The table below lists the calculated elastic constant C33, density and elastic constant C12 of 17 crystals that contain scandium, obtained with MACE-MPA-0 in MACE.

```json
[
  {"crystal": "YScFe2O6", "structure": "P-3m1", "C33 (GPa)": 187, "density (g/cm³)": 4.547, "C12 (GPa)": 120},
  {"crystal": "ScBi3O6", "structure": "P-3m1", "C33 (GPa)": 121, "density (g/cm³)": 7.644, "C12 (GPa)": 104},
  {"crystal": "Sc2Al3In3O12", "structure": "R3", "C33 (GPa)": 254, "density (g/cm³)": 5.320, "C12 (GPa)": 148},
  {"crystal": "ScGa4Mo2", "structure": "I4/mmm", "C33 (GPa)": 288, "density (g/cm³)": 7.446, "C12 (GPa)": 121},
  {"crystal": "LiMg2Sc3In2", "structure": "P-4m2", "C33 (GPa)": 72, "density (g/cm³)": 3.953, "C12 (GPa)": 0},
  {"crystal": "ScAlBi2O6", "structure": "R-3", "C33 (GPa)": 197, "density (g/cm³)": 7.624, "C12 (GPa)": 76},
  {"crystal": "Sc2Zr2GaIn", "structure": "P-6m2", "C33 (GPa)": 188, "density (g/cm³)": 5.872, "C12 (GPa)": 85},
  {"crystal": "ScZn2PN4", "structure": "I-4", "C33 (GPa)": 226, "density (g/cm³)": 4.715, "C12 (GPa)": 120},
  {"crystal": "ScAl2GaO6", "structure": "P-3m1", "C33 (GPa)": 300, "density (g/cm³)": 4.284, "C12 (GPa)": 156},
  {"crystal": "ScV4N5", "structure": "P4/mmm", "C33 (GPa)": 230, "density (g/cm³)": 3.452, "C12 (GPa)": 170},
  {"crystal": "ScGaIn2O6", "structure": "P-6m2", "C33 (GPa)": 229, "density (g/cm³)": 5.789, "C12 (GPa)": 141},
  {"crystal": "TmSc", "structure": "WC type", "C33 (GPa)": 78, "density (g/cm³)": 6.500, "C12 (GPa)": 28},
  {"crystal": "CsScPBr", "structure": "R3m", "C33 (GPa)": 63, "density (g/cm³)": 3.884, "C12 (GPa)": 28},
  {"crystal": "YScAl2O6", "structure": "P4/mmm", "C33 (GPa)": 382, "density (g/cm³)": 4.756, "C12 (GPa)": 121},
  {"crystal": "ScIn3Cd2O8", "structure": "R-3m", "C33 (GPa)": 204, "density (g/cm³)": 6.193, "C12 (GPa)": 100},
  {"crystal": "Sr2ScTaO6", "structure": "P4/mmm", "C33 (GPa)": 278, "density (g/cm³)": 6.017, "C12 (GPa)": 81},
  {"crystal": "ScAl2Ga5O12", "structure": "R3", "C33 (GPa)": 317, "density (g/cm³)": 5.367, "C12 (GPa)": 161}
]
```

The density ranges from 3.452 g/cm³ for ScV4N5 up to 7.644 g/cm³ for ScBi3O6. No clear connection between elastic constant C12 and density can be read from these values. For ScGa4Mo2 the elastic constant C12 is 121 GPa, for ScZn2PN4 it is 120 GPa, nearly equal. Their density, however, is 7.446 g/cm³ and 4.715 g/cm³ respectively.